**Calculated effective electron mass and minimum direct gap for crystals that contain caesium**

For 6 crystals that contain caesium, the effective electron mass and minimum direct gap were calculated with r2SCAN+D3(BJ). The calculations were done in VASP. The table shows the results. The structures used here come from an earlier relaxation with r2SCAN. The mean atomic mass is not a calculated result. It follows directly from the chemical formula.

| crystal | electron mass (mₑ) | mean atomic mass (u) | minimum direct gap (eV) |
|---|---|---|---|
| CsSnP (P4/nmm) | 1.15 | 94.20 | 1.2 |
| CsRbGe2Br6 (Pm) | 0.63 | 84.31 | 3.7 |
| CsKGe2Br6 (Pm) | 0.59 | 79.67 | 3.6 |
| CsNaGe2Br6 (Pm) | 0.58 | 78.06 | 3.5 |
| CsKF2 (P4/mmm) | 0.49 | 52.50 | 5.9 |
| CsTlICl (P4mm) | 0.39 | 124.91 | 3.1 |

The columns for mean atomic mass and minimum direct gap show a trend. The minimum direct gap mostly decreases as the mean atomic mass increases. One exception can be seen when CsRbGe2Br6 is compared with CsNaGe2Br6. CsRbGe2Br6 has the higher mean atomic mass, 84.31 u against 78.06 u. But its minimum direct gap is larger, 3.7 eV against 3.5 eV.